Survey of volumes per atom across crystals that contain selenium

Calculations with r2SCAN in VASP 6.6.1 provided the volumes per atom of 12 crystals that contain selenium, which are presented in the following table. The mean atomic mass is determined by the formula of each crystal and is therefore independent of the calculations.

```
crystal      structure  volume per atom (Å³)  mean atomic mass (u)
LiSe          P6_3/mmc                 19.31                 42.96
Ca2SeS           P-6m2                 30.11                 47.80
LiAsSe2             Cc                 22.56                 59.95
Na5Ag3Se4        P-43m                 23.51                 62.87
Cu2HgGeSeS3         Cm                 20.70                 71.93
ZrHfSe4          I-4m2                 26.73                 97.60
Sn3TeSe2          C2/c                 28.91                106.95
Sn2Bi2Se5           Cm                 30.04                116.69
WSnTe2Se2          P-1                 29.36                119.28
Ta4InTe4Se4      F-43m                 26.47                128.07
Tl3BiSe3           R3m                 31.90                151.29
Hg4PbTe4Se         R3m                 36.49                159.89
```

For most pairs of crystals in the table, the one with the higher mean atomic mass also has the larger volume per atom. Ta4InTe4Se4 and Ca2SeS go against this tendency. Ta4InTe4Se4 has the higher mean atomic mass of the two (128.07 u against 47.80 u). Yet its volume per atom is smaller: 26.47 Å³ against 30.11 Å³. Of all entries, Hg4PbTe4Se has the largest volume per atom and LiSe the smallest volume per atom, at 36.49 Å³ and 19.31 Å³ respectively. Taking separately the 4 crystals that contain tellurium, one finds a mean volume per atom of 30.31 Å³ for them and of 25.61 Å³ for the rest.